# Calculated volume per atom and density for crystals of space group C2/m

Listed below are the volume per atom and density of 7 crystals of space group C2/m. The values were calculated with UPET 0.3.1 at the PET-MAD-S 1.6+D3(BJ) level. The mean atomic mass column is determined by the formula of each crystal, not by the calculations.

| crystal | mean atomic mass (u) | volume per atom (Å³) | density (g/cm³) |
|---|---|---|---|
| W2Se3S | 106.11 | 20.10 | 8.8 |
| InBr3 | 88.63 | 31.10 | 4.7 |
| Ti3Br2Cl4F6 | 37.28 | 23.21 | 2.7 |
| Y2Si2O7 | 31.45 | 12.94 | 4.0 |
| CaV2O6 | 26.44 | 13.69 | 3.2 |
| Al4GeO8 | 23.73 | 9.81 | 4.0 |
| Al2O3 | 20.39 | 9.28 | 3.6 |

The largest volume per atom is found for InBr3 (31.10 Å³), the smallest for Al2O3 (9.28 Å³). Crystals with a larger volume per atom tend to show a higher mean atomic mass as well. One counterexample is found in InBr3, whose volume per atom is larger than that of W2Se3S (31.10 Å³ against 20.10 Å³) while its mean atomic mass is lower (88.63 u against 106.11 u). When the crystals are divided according to whether they contain oxygen, mean volumes per atom of 11.43 Å³ (for the 4 that do) and 24.80 Å³ (for the others) are obtained.